### Films that contain cadmium compared by minimum direct gap, electron affinity and ionisation energy

The table below lists the minimum direct gap, electron affinity and ionisation energy of 13 films that contain cadmium, as calculated with PBEsol in VASP 6.6.1. Before these calculations, the structures were relaxed with PBE.

| crystal | crystal structure | film | minimum direct gap (eV) | electron affinity (eV) | ionisation energy (eV) |
|---|---|---|---|---|---|
| Zn3CdO4(10-10) | – | 11 Å, Cd at the surface | 0.387 | 4.739 | 5.1 |
| BaCd2As2(10-11) | P-3m1 | 10.6 Å | 0.531 | 3.252 | 3.8 |
| HgCdSe2(11-20) | – | 9 Å, Se at the surface | 1.022 | 4.669 | 5.7 |
| CdSe(10-10) | wurtzite | 11.4 Å | 1.085 | 4.648 | 5.7 |
| Cd3Te2S(100) | I-4m2 | 6.8 Å | 1.150 | 4.184 | 5.3 |
| CdSnTeSe(11-20) | R3m | 8.7 Å | 1.175 | 4.077 | 4.8 |
| CdSn2O3(100) | C2/m | 13.7 Å | 1.245 | 3.017 | 4.3 |
| ZnCd2Se3(100) | I-4m2 | 6.4 Å | 1.448 | 4.191 | 5.6 |
| Cd3TeSeS(100) | Imm2 | 4.4 Å | 1.596 | 3.849 | 5.4 |
| CdS(10-10) | P6_3mc | 3.6 Å | 1.803 | 4.030 | 5.8 |
| ZnCd2S3(11-20) | P3m1 | 6.1 Å | 1.872 | 4.100 | 6.0 |
| Cd3Br2F4(111) | – | 10 Å, Br at the surface | 1.953 | 5.178 | 7.1 |
| Cd2As2O7(110) | C2/m | 5.6 Å | 1.980 | 5.607 | 7.5 |

There is a tendency for minimum direct gap and ionisation energy to go together: a larger minimum direct gap generally comes with a higher ionisation energy. An exception is CdSn2O3(100): its minimum direct gap is larger than that of HgCdSe2(11-20) (1.245 eV against 1.022 eV), yet its ionisation energy is lower (4.3 eV against 5.7 eV). The comparison of Cd3TeSeS(100) with CdSe(10-10) provides a further case. For Cd3TeSeS(100) the minimum direct gap is 1.596 eV, which is larger than the 1.085 eV found for CdSe(10-10), and yet the ionisation energy of Cd3TeSeS(100), at 5.4 eV, is lower than that of CdSe(10-10), at 5.7 eV. The minimum direct gap ranges from 0.387 eV for Zn3CdO4(10-10) to 1.980 eV for Cd2As2O7(110).